**Table of calculated lattice parameter a and Debye temperature: crystals of the Cu3Au type**

Using MACE 0.3.16 with MACE-MPA-0, we calculated the lattice parameter a and Debye temperature of 13 crystals of the Cu3Au type. The table summarizes the values.

| crystal | a (Å) | elastic Debye temperature (K) |
|---|---|---|
| NaPb3 | 4.923 | 125.3 |
| LaPb3 | 4.958 | 146.7 |
| LiGa3 | 4.080 | 218.8 |
| SrGa3 | 4.548 | 240.7 |
| LaGa3 | 4.470 | 287.9 |
| Fe3As | 3.649 | 309.7 |
| YGa3 | 4.284 | 310.5 |
| PdMo3 | 3.968 | 310.8 |
| AlPd3 | 3.919 | 326.7 |
| TiPt3 | 3.943 | 342.3 |
| FeCo3 | 3.563 | 350.5 |
| Rh3Mo | 3.862 | 514.8 |
| RhRu3 | 3.830 | 564.6 |

At the upper end of the Debye temperature values is RhRu3, with 564.6 K. At the lower end is NaPb3, with 125.3 K. In most cases, a larger lattice parameter a goes together with a lower Debye temperature. One exception: TiPt3 has a larger lattice parameter a than Fe3As (3.943 Å against 3.649 Å), while the Debye temperature of TiPt3 is higher (342.3 K against 309.7 K).